Net spin moments per atom of crystals that contain sulfur

For this exercise I calculated the net spin moments per atom of 12 crystals that contain sulfur with revPBE, running GPAW, and collected the results in the table below. The crystal structures come from an earlier relaxation with PBE. I did not calculate the mean atomic mass. It comes directly from the chemical formula.

```
crystal    structure  mean atomic mass (u)  net moment per atom (μB)
Mn2SO4          P2/c                 29.42                     1.428
Fe3Bi3S8        R-3m                 75.07                     0.914
CrAgSeS          R3m                 67.72                     0.750
CrAgS2           R3m                 56.00                     0.750
CrCuS2           R3m                 44.92                     0.749
Fe3Ru3S8        R-3m                 51.94                     0.403
CuSO4          F-43m                 26.60                     0.158
Zr2HfMoS8       C2/m                 59.45                     0.114
Rb4VS4         P-43m                 57.89                     0.111
Zr2HfVS8        C2/m                 55.70                     0.083
Ta3VS10         P4mm                 65.31                     0.073
Fe2SeS        P2_1/m                 55.68                     0.004
```

The largest net spin moment per atom in the table belongs to Mn2SO4 (1.428 μB), the smallest to Fe2SeS (0.004 μB). Sorting the table by net spin moment per atom does not bring the mean atomic mass values into any recognizable order. With net spin moment per atom values of 0.750 μB and 0.749 μB, CrAgSeS and CrCuS2 are hard to tell apart by net spin moment per atom. Their mean atomic mass separates them clearly, 67.72 u against 44.92 u.